### Table of net spin moment per atom and density of states near the Fermi level for crystals that contain chromium

Calculations with PBEsol in GPAW 26.7.0 were carried out for 11 crystals that contain chromium, and the resulting net spin moment per atom and density of states near the Fermi level are tabulated below. Calculations of this kind do not establish that every crystal listed can be synthesised, and some are known only as hypothetical structures.

\begin{tabular}{lrr}
\hline
crystal & net moment per atom (μB) & DOS within 0.2 eV of the Fermi level (states/eV per atom) \\
\hline
CrSnO3 (R3c) & 0.00 & 0.471 \\
Nb2CrFe (P4/mmm) & 0.07 & 0.702 \\
Ta2CrN3 (P-62m) & 0.25 & 0.314 \\
CrW2CO2 (Amm2) & 0.48 & 0.563 \\
TaCrN2 (P4/mmm) & 0.57 & 0.428 \\
CrP (P6\_3/mmc) & 0.57 & 0.844 \\
TiCrN2 (P4/mmm) & 0.60 & 0.395 \\
CrSb2 (Pnnm) & 0.67 & 0.551 \\
TiCr3N4 (Pm-3m) & 0.90 & 0.757 \\
MgCrPBr (Pmm2) & 1.00 & 0.403 \\
MnCrSbP (P3m1) & 1.11 & 0.847 \\
\hline
\end{tabular}

No systematic connection between the net spin moment per atom and the density of states near the Fermi level can be made out from the values listed. The net spin moment per atom ranges from 0.00 μB for CrSnO3 to 1.11 μB for MnCrSbP.